The table lists the density, mean nearest-neighbour distance and formation energy of 16 crystals of space group Fd-3m, calculated with LDA in VASP 6.6.1. The column for the mean atomic mass is derived from the chemical formula of each crystal.

| crystal | density (g/cm³) | mean nearest-neighbour distance (Å) | mean atomic mass (u) | formation energy (eV/atom) |
|---|---|---|---|---|
| RbSbP2 | 2.470 | 3.009 | 67.29 | 0.64 |
| CsSbP2 | 2.914 | 3.006 | 79.15 | 0.54 |
| CoRh | 11.294 | 2.562 | 80.92 | 0.11 |
| PdPt | 17.278 | 2.736 | 150.75 | −0.03 |
| SnTe2 | 6.972 | 2.965 | 124.64 | −0.09 |
| GeSnTe2 | 6.641 | 2.999 | 111.63 | −0.18 |
| LiZn | 4.564 | 2.576 | 36.16 | −0.23 |
| NaAu3S2 | 9.726 | 2.475 | 113.00 | −0.23 |
| NaAg3S2 | 6.272 | 2.493 | 68.45 | −0.38 |
| HfNbC2 | 10.696 | 2.247 | 73.85 | −0.82 |
| K3NaS2 | 2.021 | 3.038 | 34.07 | −0.98 |
| NaLi3S2 | 1.880 | 2.391 | 17.99 | −1.27 |
| RbMo2O6 | 4.675 | 2.051 | 41.48 | −2.35 |
| RbW2O6 | 6.758 | 2.063 | 61.02 | −2.48 |
| CsW2O6 | 7.297 | 2.066 | 66.29 | −2.52 |
| SiO2 | 1.969 | 1.602 | 20.03 | −3.13 |

In general, a higher formation energy goes with a larger mean nearest-neighbour distance in this table, although the relation does not hold for every pair. One deviation is found for CoRh and K3NaS2. The formation energy is 0.11 eV/atom for CoRh and −0.98 eV/atom for K3NaS2, while the mean nearest-neighbour distance is 2.562 Å and 3.038 Å, so the mean nearest-neighbour distance of CoRh is smaller despite its higher formation energy.

Averaged over the 4 crystals that contain oxygen, the formation energy is −2.62 eV/atom. For the other crystals the average is −0.24 eV/atom. Among the listed crystals, the formation energy of RbSbP2 is highest and that of SiO2 is lowest, with 0.64 eV/atom and −3.13 eV/atom respectively. With LDA, volumes usually come out slightly too small, so the densities are slightly too high.